# Computed change in volume per atom, distance to the site's neighbours and density of states near the Fermi level of selected point defects in crystals that contain tin

For 13 point defects in crystals that contain tin, the table reports the change in volume per atom, distance to the site's neighbours and density of states near the Fermi level, computed at the PBEsol level in VASP 6.6.1.

```
crystal    crystal structure                      defect  change in volume (%)  mean distance to neighbours (Å)  DOS within 0.4 eV of the Fermi level (states/eV per atom)
Sn5C3                  P-43m                    8.33% Si                   2.8                            2.660                                                       0.26
GeSn                    P3m1  Bi-doped, cell of 24 atoms                   1.5                            2.890                                                       0.19
Ge4Sn                   Imm2                    12.5% As                   1.5                            2.487                                                       0.20
Nb2SnC              P6_3/mmc                       25% O                   0.1                            2.150                                                       0.51
Cu2AuSn                 Amm2                    6.25% Li                   0.0                            2.785                                                       0.29
PtSn               NiAs type  In-doped, cell of 32 atoms                   0.0                            2.768                                                       0.37
Si3Ge2Sn5                R3m                    6.67% Tl                  -0.1                            2.715                                                       0.19
LaCu2Sn2              P4/nmm                      25% Sb                  -0.1                            2.587                                                       0.29
SiGeSn                 P-3m1                     12.5% P                  -0.2                            2.465                                                       0.16
Fe3Sn               P6_3/mmc  Co-doped, cell of 24 atoms                  -0.2                            2.634                                                       0.83
SiGe5Sn2                P3m1                       20% P                  -0.9                            2.529                                                       0.34
AuSn               NiAs type  Ti-doped, cell of 32 atoms                  -1.1                            2.751                                                       0.45
Sn                   diamond  Ga-doped, cell of 32 atoms                  -1.5                            2.650                                                       0.11
```

The density of states near the Fermi level does not follow the distance to the site's neighbours in any evident way within this set. Co-doped Fe3Sn shows the highest density of states near the Fermi level in the set, 0.83 states/eV per atom, while Ga-doped Sn shows the lowest, 0.11 states/eV per atom. Separating the 5 crystals that contain germanium from the others gives mean values of the density of states near the Fermi level of 0.22 states/eV per atom and 0.39 states/eV per atom, respectively.